Calculated mean nearest-neighbour distance, surface energy and work function of films that contain silicon

The table below lists the mean nearest-neighbour distance, surface energy and work function of 14 films that contain silicon, all calculated with LDA in VASP.

```
crystal          crystal structure    film  mean nearest-neighbour distance (Å)  surface energy (J/m²)  work function (eV)
CoNiSi2(010)                Pmn2_1  10.3 Å                                 2.24                   3.08               5.131
CoSi2(111)                fluorite   6.1 Å                                 2.26                   1.74               5.276
CoNi2Si6(100)                 Immm   7.5 Å                                 2.29                   1.71               5.144
CoNiSiSn(110)                 P4mm   4.5 Å                                 2.32                   1.10               4.774
PtSi(010)                     Pnma   5.4 Å                                 2.37                   1.79               5.061
MnSiSb2(11-20)                P3m1   5.9 Å                                 2.40                   0.26               4.690
ZrTiSi4(010)                  Amm2   3.6 Å                                 2.42                   2.32               4.547
MoSi2(0001)                 P6_222  10.9 Å                                 2.48                   2.35               4.498
W2MoSi6(001)                  C222  13.1 Å                                 2.49                   2.33               4.485
WMo2Si6(001)                  C222  13.1 Å                                 2.50                   2.27               4.471
TaSi(0001)                P6_3/mmc   4.9 Å                                 2.50                   1.68               5.026
SrAg2Si2(100)               I4/mmm   4.3 Å                                 2.54                   1.18               3.896
SrCuAgSi(11-20)                R3m   8.4 Å                                 2.57                   1.04               3.823
LaMgSi(110)                 I4_1md   6.1 Å                                 2.74                   1.07               3.682
```

The work function and the mean nearest-neighbour distance tend to move in opposite directions: where the work function is larger, the mean nearest-neighbour distance is mostly smaller. This is not without exceptions. TaSi(0001), whose work function of 5.026 eV is larger than that of ZrTiSi4(010) (4.547 eV), has a mean nearest-neighbour distance of 2.50 Å, which is larger than the 2.42 Å of ZrTiSi4(010).